## Computed Poisson's ratio, density, longitudinal speed of sound and shear modulus for a set of crystals of two elements

The following table summarises calculated Poisson's ratio, density, longitudinal speed of sound and shear modulus for 10 crystals of two elements, obtained with PET-MAD-S 1.6 in UPET.

```
crystal             Poisson's ratio  density (g/cm³)  longitudinal speed of sound (km/s)  shear modulus (GPa)
CrN (WC type)                 0.253              6.8                                 8.4                  159
NbRh3 (Cu3Au type)            0.263             11.5                                 6.0                  135
TcO3 (ReO3 type)              0.264              4.7                                 9.2                  127
NbS (I4_1md)                  0.331              6.6                                 6.3                   66
RuSn2 (I4/mcm)                0.297              9.6                                 4.3                   52
PtGe4 (Ccce)                  0.296              9.0                                 4.1                   44
GaAs (R-3m)                   0.250              5.2                                 4.6                   37
InAs (Immm)                   0.287              6.9                                 3.9                   31
Mg2Pb (CdI2 type)             0.323              5.7                                 3.2                   15
TlCl (CsCl type)              0.315              7.0                                 2.4                   11
```

The two ends of the range in shear modulus are marked by CrN, with 159 GPa, and by TlCl, with 11 GPa. On the whole, the longitudinal speed of sound follows the shear modulus, with crystals of higher shear modulus mostly showing a higher longitudinal speed of sound. The trend does not hold for every pair. For CrN the shear modulus is 159 GPa, higher than the 127 GPa of TcO3, but the longitudinal speed of sound of CrN is 8.4 km/s, which is lower than the 9.2 km/s found for TcO3.